### Calculated minimum direct gaps of crystals of space group P3m1 that contain selenium

Here we look at 14 crystals of space group P3m1 that contain selenium. Their minimum direct gaps were calculated in VASP with r2SCAN, and the table below shows the results. All calculations start from structures that were relaxed with r2SCAN+D3(BJ) in a previous step. The column with the mean atomic mass is derived from the formula and does not come from the calculations.

```
crystal,mean atomic mass (u),minimum direct gap (eV)
Bi5SbTe5Se4,141.4,0.6
Bi5AsTe5Se4,138.2,0.3
W2TeSe2S,114.2,0.9
W4TeSe4S3,106.3,0.8
Hf4TiSe8S2,97.2,0.4
WMoSe3S,91.5,1.0
Mo2TeSe2S,84.9,0.7
ScInSe3,79.3,1.3
SnSeS,76.6,1.1
HfSn2SeS5,72.8,1.6
ZrSnSe2S2,72.0,1.6
ZrSn2SeS5,63.1,1.5
TiSn2SeS5,58.3,0.4
ZrTiSeS3,52.4,0.2
```

A useful series is TiSn2SeS5 0.4 eV, ZrSn2SeS5 1.5 eV, HfSn2SeS5 1.6 eV. Only one element changes, moving down a group, and the minimum direct gap increases every time. The mean atomic mass and the minimum direct gap do not appear to be related in any clear way for these crystals. Grouping the crystals gives the following means for the minimum direct gap: 0.3 eV for the 3 that contain titanium, and 1.0 eV for the remainder.